The table below lists the density, volume per atom and density of states near the Fermi level of 8 crystals that contain gallium, all calculated at the WC level with GPAW 26.7.0.

```
crystal	structure	density (g/cm³)	volume per atom (Å³)	DOS within 0.2 eV of the Fermi level (states/eV per atom)
GaInSbP	P3m1	5.19	26.999	0.16
GaAlAs2	P4/mmm	5.51	18.591	0.50
Ga2SbP	P4/mmm	6.00	20.210	0.53
GaHgSe2	R-3m	8.32	21.377	0.19
LuGa5Co	P4/mmm	8.48	16.302	0.28
MnGaNi2	Heusler	8.53	11.779	0.68
BeGaPt2	Heusler	14.67	13.271	0.46
GaPt2Re	Heusler	17.72	15.139	1.16
```

At 1.16 states/eV per atom, the density of states near the Fermi level of GaPt2Re is the highest in the table, whereas that of GaInSbP, at 0.16 states/eV per atom, is the lowest. The volume per atom and the density of states near the Fermi level broadly move in opposite directions: where the one is larger, the other is usually lower. Compare Ga2SbP with LuGa5Co: the volume per atom is larger for Ga2SbP (20.210 Å³, against 16.302 Å³), whereas the density of states near the Fermi level is higher (0.53 states/eV per atom, against 0.28 states/eV per atom).